Survey of density, mean nearest-neighbour distance and formation energy in crystals of three elements

This table brings together the density, mean nearest-neighbour distance and formation energy of 10 crystals of three elements. The numbers come from calculations with PBE in Quantum ESPRESSO. Unlike the other columns, the mean atomic mass is taken straight from the formula.

| crystal | structure | density (g/cm³) | mean nearest-neighbour distance (Å) | formation energy (eV/atom) | mean atomic mass (u) |
|---|---|---|---|---|---|
| HfCo3B2 | P6/mmm | 10.198 | 2.19 | -0.5799 | 62.8 |
| HfSi3O8 | P-4 | 2.893 | 1.65 | -2.8683 | 32.6 |
| TaNbP2 | P-6m2 | 8.595 | 2.51 | -0.7171 | 84.0 |
| ZnCu2O3 | Pmmn | 6.175 | 1.96 | -0.7551 | 40.1 |
| Zr2SiN4 | I-42d | 4.938 | 1.85 | -1.3197 | 38.1 |
| CdPbS2 | Pmn2_1 | 5.856 | 2.63 | -0.5263 | 95.9 |
| Mn3Fe5Pt2 | R-3m | 10.849 | 2.48 | 0.0626 | 83.4 |
| MgTiO3 | R3m | 3.304 | 1.87 | -2.6628 | 24.0 |
| Y3C2I | P-3m1 | 5.504 | 2.61 | -0.7187 | 69.6 |
| Cr3GaO | Pm-3m | 7.120 | 2.08 | -0.3140 | 48.3 |

Among these crystals, Mn3Fe5Pt2 has the highest density, at 10.849 g/cm³, while HfSi3O8 has the lowest density, at 2.893 g/cm³. Crystals with a higher density mostly have a higher formation energy as well, though the trend is not strict. Not every crystal fits, though. HfCo3B2 has a density of 10.198 g/cm³ against 7.120 g/cm³ for Cr3GaO, but its formation energy, at -0.5799 eV/atom, is lower than the -0.3140 eV/atom of Cr3GaO.